The table covers 7 crystals that contain bromine. Its columns give the volume per atom, density of states near the Fermi level and density, computed with PBEsol in the unnamed plane-wave code.

```
crystal	structure	volume per atom (Å³)	DOS within 0.2 eV of the Fermi level (states/eV per atom)	density (g/cm³)
Cs2AgPBr6	P4/mmm	30.388	0.14	4.8
Cs2HgPBr6	P4/mmm	32.028	0.12	5.1
Cs2CuPBr6	P4/mmm	28.444	0.17	4.9
Ni2AsBr	P-6m2	15.720	0.70	7.2
HfBr2	fluorite	23.140	1.51	8.1
Cs2AuPBr6	P4/mmm	30.416	0.14	5.3
Ag5AsBr2	R-3m	22.222	0.21	7.2
```

The density of states near the Fermi level ranges from 0.12 states/eV per atom for Cs2HgPBr6 to 1.51 states/eV per atom for HfBr2. Compare the volume per atom with the density of states near the Fermi level. In most cases the crystal whose volume per atom is larger has the lower density of states near the Fermi level. HfBr2 is an exception. Its volume per atom is larger than that of Ni2AsBr (23.140 Å³ against 15.720 Å³). Yet its density of states near the Fermi level is higher: 1.51 states/eV per atom against 0.70 states/eV per atom. Split the table in two. The 4 crystals that contain phosphorus have a mean density of states near the Fermi level of 0.14 states/eV per atom. The others have a mean of 0.81 states/eV per atom.